The table holds the mean nearest-neighbour distance and lattice parameter c of 6 crystals of space group R32 that contain oxygen. All values are my own calculations with AM05, run in Quantum ESPRESSO.

| crystal | mean nearest-neighbour distance (Å) | c (Å) |
|---|---|---|
| KLiBi2O6 | 2.1606 | 14.31 |
| YTlO3 | 2.2246 | 15.37 |
| LiMgOs2O6 | 1.9449 | 12.87 |
| YScO3 | 2.1457 | 14.52 |
| YAlO3 | 2.0124 | 13.83 |
| YInO3 | 2.1784 | 15.00 |

The largest lattice parameter c here belongs to YTlO3, at 15.37 Å. At the other end is LiMgOs2O6, with 12.87 Å. There is a tendency for the mean nearest-neighbour distance to be larger in crystals whose lattice parameter c is larger, but it does not hold for every pair. An exception I find is YScO3, whose lattice parameter c (14.52 Å) is larger than that of KLiBi2O6 (14.31 Å) while its mean nearest-neighbour distance (2.1457 Å) is smaller than that of KLiBi2O6 (2.1606 Å).